**Table of formation energy, volume per atom and Young's modulus for crystals that contain palladium**

This page collects 11 crystals that contain palladium together with their formation energy, volume per atom and Young's modulus, which we calculated with PET-OMat-S using UPET 0.3.1. The mean atomic mass is included for reference and is fixed by the formula, not by any calculation.

| crystal | formation energy (eV/atom) | mean atomic mass (u) | volume per atom (Å³) | Young's modulus (GPa) |
|---|---|---|---|---|
| Mn2FeCoNi10Pd2 (I4/mmm) | −0.0785 | 64.0 | 11.791 | 219.6 |
| MnCo2Ni6Pd3 (Pm) | −0.0080 | 70.4 | 12.267 | 197.0 |
| MnFeCoNi6Pd3 (Pm) | −0.0461 | 70.1 | 12.348 | 198.0 |
| Fe3Co2Pd (Cmmm) | 0.0255 | 65.3 | 12.407 | 135.7 |
| MnFeNi3Pd3 (Amm2) | −0.1098 | 75.8 | 13.102 | 191.2 |
| Mn2NiPd (I4/mmm) | −0.0889 | 68.7 | 13.746 | 120.2 |
| Pd4Ir4Si5Ge3 (Pm) | −0.5501 | 97.1 | 15.361 | 179.0 |
| Al7Pd3 (Im-3m) | −0.5471 | 50.8 | 16.922 | 110.0 |
| LiMgPdSn (P4_222) | −0.5216 | 64.1 | 17.629 | 74.8 |
| CaPd2 (cubic Laves) | −0.7054 | 84.3 | 19.319 | 94.7 |
| SrPdPt (Imma) | −0.7578 | 129.7 | 20.578 | 102.8 |

Sorting the table by volume per atom shows the Young's modulus mostly falling, so crystals with a larger volume per atom usually have a lower Young's modulus. SrPdPt and LiMgPdSn break the pattern: SrPdPt has the larger volume per atom of the two (20.578 Å³ versus 17.629 Å³), and still its Young's modulus (102.8 GPa) is higher than that of LiMgPdSn (74.8 GPa). Mn2FeCoNi10Pd2 shows the highest Young's modulus in this set, 219.6 GPa, and LiMgPdSn the lowest, 74.8 GPa.